The table lists band gaps for 12 crystals of space group I-4, calculated with PBE in VASP. Before the calculations, each structure was relaxed using r2SCAN. Mean atomic mass needs no calculation. The formula fixes it.

```
crystal     band gap (eV)  mean atomic mass (u)
SiGe2SnN4             0.0                    44
SiGe2PbN4             0.0                    55
ZnAg2SnS4             0.6                    66
ZnIn2Se4              1.1                    87
Zn4SiSnO8             1.8                    38
ZrHfTiGeO8            2.2                    43
ScBiO4                2.3                    53
HfGe2SnO8             2.5                    48
HfZn4SiO8             2.5                    43
Ca2WTeO8              3.0                    43
Ba2WTeO8              3.2                    60
Zr2HfTiO8             3.4                    45
```

Mean atomic mass and band gap look unrelated across these entries.